### A table of crystals with the zinc-blende structure that contain germanium with their volume per atom and maximum zone-centre phonon frequency without LO shift

The following table collects the volume per atom and maximum zone-centre phonon frequency without LO shift for 7 crystals with the zinc-blende structure that contain germanium. Every entry comes from a calculation with PBEsol in VASP 6.6.1.

```
crystal  volume per atom (Å³)  max. phonon at Γ, no LO shift (cm⁻¹)
GePb                     32.0                                   180
GeSn                     28.8                                   228
TaGe                     24.3                                   244
TiGe                     23.9                                   254
PtGe                     21.4                                   235
SiGe                     21.2                                   405
GeC                      11.9                                   660
```

The largest volume per atom in the table belongs to GePb (32.0 Å³). The smallest belongs to GeC (11.9 Å³). Now compare maximum zone-centre phonon frequency without LO shift with volume per atom. On the whole, the crystals with a higher maximum zone-centre phonon frequency without LO shift are the ones whose volume per atom is smaller. Compare TaGe and PtGe. TaGe has the higher maximum zone-centre phonon frequency without LO shift, 244 cm⁻¹ against 235 cm⁻¹. But its volume per atom, 24.3 Å³, is larger than the 21.4 Å³ of PtGe.